Calculated electron affinity and ionisation energy for films with (0001) faces

This table collects calculated electron affinity and ionisation energy for 10 films with (0001) faces. The method throughout is SCAN, and the program is VASP. The crystal structures were relaxed beforehand with PBE, a different method from the one used for the values here.

```
crystal        crystal structure                    film  electron affinity (eV)  ionisation energy (eV)
Ga2O3(0001)                    –  9 Å, Ga at the surface                    4.06                   7.228
Al2O3(0001)                 R-3c                   6.6 Å                    1.71                   7.337
SiO2(0001)                P3_121                   9.2 Å                    4.62                   8.744
Si3N4(0001)               P6_3/m                   4.4 Å                    4.62                   6.072
LuGa3O6(0001)                  –  9 Å, Lu at the surface                    1.06                   3.152
Si(0001)                P6_3/mmc         9.5 Å, H-capped                    3.70                   4.861
Ge3N4(0001)               P6_3/m                   7.8 Å                    5.29                   6.209
Sn3N4(0001)               P6_3/m                   8.7 Å                    5.84                   5.917
Te(0001)                  P3_121                  11.9 Å                    5.48                   5.551
SnO2(0001)                P3_221                   8.5 Å                    5.81                   7.896
```

Knowing the ionisation energy of a crystal here tells one little about its electron affinity. A similar ionisation energy does not guarantee a similar electron affinity. For Ga2O3(0001) and Al2O3(0001) the ionisation energy is 7.228 eV and 7.337 eV, while the electron affinity is 4.06 eV and 1.71 eV. The ionisation energy ranges from 3.152 eV for LuGa3O6(0001) to 8.744 eV for SiO2(0001).